**Table of maximum shift of a host atom and defect formation energy, silicon interstitials**

Calculation setup: PET-OMat-S, code UPET 0.3.1. The table gives maximum shift of a host atom and defect formation energy for 16 silicon interstitials.

<table>
<tr><th>crystal</th><th>crystal structure</th><th>defect</th><th>max. shift of a host atom (Å)</th><th>defect formation energy (eV)</th></tr>
<tr><td>WSiC2</td><td>P6_3mc</td><td>Si interstitial, cell of 33 atoms</td><td>0.170</td><td>1.22</td></tr>
<tr><td>Li15Si4</td><td>I-43d</td><td>Si interstitial, cell of 39 atoms</td><td>2.455</td><td>1.37</td></tr>
<tr><td>Pd2Si</td><td>I4/mmm</td><td>Si interstitial, +1.5% biaxial strain in the (001) plane, cell of 25 atoms</td><td>0.052</td><td>1.42</td></tr>
<tr><td>HfTaSi2</td><td>R-3m</td><td>Si interstitial, cell of 29 atoms</td><td>1.099</td><td>1.65</td></tr>
<tr><td>MoSi4C5</td><td>P3m1</td><td>Si interstitial, cell of 41 atoms</td><td>0.250</td><td>1.75</td></tr>
<tr><td>Mg6SiGe2</td><td>Immm</td><td>Si interstitial, cell of 37 atoms</td><td>0.078</td><td>2.06</td></tr>
<tr><td>Sr3CaSi8</td><td>R32</td><td>Si interstitial, cell of 25 atoms</td><td>1.262</td><td>2.21</td></tr>
<tr><td>BaSi2</td><td>CdI2 type</td><td>Si interstitial, cell of 55 atoms</td><td>0.727</td><td>2.43</td></tr>
<tr><td>CaSi2</td><td>R-3m</td><td>Si interstitial, cell of 25 atoms</td><td>2.122</td><td>2.51</td></tr>
<tr><td>MgAg2SiS4</td><td>I-4</td><td>Si interstitial, cell of 33 atoms</td><td>1.550</td><td>2.54</td></tr>
<tr><td>Si4Ge3Sn</td><td>Pm</td><td>Si interstitial, +0.75% biaxial strain in the (100) plane, cell of 33 atoms</td><td>0.089</td><td>2.60</td></tr>
<tr><td>NiSi3P4</td><td>I-42m</td><td>Si interstitial, cell of 33 atoms</td><td>1.571</td><td>3.03</td></tr>
<tr><td>Si5Ge</td><td>P3m1</td><td>Si interstitial, cell of 25 atoms</td><td>0.102</td><td>3.56</td></tr>
<tr><td>NiSi2</td><td>fluorite</td><td>Si interstitial, cell of 25 atoms</td><td>0.303</td><td>3.97</td></tr>
<tr><td>Mg2SiSnN4</td><td>I-4</td><td>Si interstitial, cell of 33 atoms</td><td>0.714</td><td>4.23</td></tr>
<tr><td>Si4SnC5</td><td>Cm</td><td>Si interstitial, cell of 31 atoms</td><td>1.074</td><td>8.30</td></tr>
</table>

The defect formation energy of the Si interstitial in Si4SnC5 is the highest in the set (8.30 eV), and that of the Si interstitial in WSiC2 is the lowest (1.22 eV). Defect formation energy and maximum shift of a host atom show no clear relation in this table. Splitting the table, the 3 crystals that contain tin average 5.04 eV in defect formation energy, against 2.29 eV for all others.

The defects are neutral, and their energies are for atoms exchanged with the pure elements.